Crystals that contain oxygen: mean nearest-neighbour distance, elastic constant C12, elastic constant C13 and elastic constant C11

I calculated the mean nearest-neighbour distance, elastic constant C12, elastic constant C13 and elastic constant C11 for 7 crystals that contain oxygen with CHGNet 0.3.0+D3(BJ), using the chgnet package, and put the results in the table below.

| crystal | structure | mean nearest-neighbour distance (Å) | C12 (GPa) | C13 (GPa) | C11 (GPa) |
|---|---|---|---|---|---|
| Li2TaAsO6 | R3 | 1.91 | 102.79 | 29.3 | 207 |
| Sc3Al3WO12 | R3 | 1.92 | 141.24 | 139.6 | 193 |
| Li2TaSbO6 | R3 | 1.98 | 81.11 | 20.6 | 164 |
| Sc3In3WO12 | R3 | 2.03 | 128.29 | 103.4 | 210 |
| BiClO | P4/nmm | 2.58 | 60.90 | 37.5 | 94 |
| BiBrO | P4/nmm | 2.61 | 44.42 | 16.3 | 82 |
| BiIO | P4/nmm | 2.68 | 38.02 | 25.9 | 65 |

Broadly, the crystals with a higher elastic constant C12 are the ones with a higher elastic constant C13, though there are exceptions. Li2TaAsO6 doesn't fit that tendency. Its elastic constant C12 is higher than that of BiClO (102.79 GPa against 60.90 GPa), yet its elastic constant C13 is lower (29.3 GPa against 37.5 GPa).

The highest elastic constant C13 here belongs to Sc3Al3WO12, at 139.6 GPa. The lowest elastic constant C13 belongs to BiBrO, at 16.3 GPa. Look at BiClO 37.5 GPa, BiBrO 16.3 GPa, BiIO 25.9 GPa: one element changes down a group, but there is no steady rise or fall in the elastic constant C13. The mean elastic constant C13 is 26.6 GPa among the 3 crystals that contain bismuth and 73.2 GPa among the remaining ones.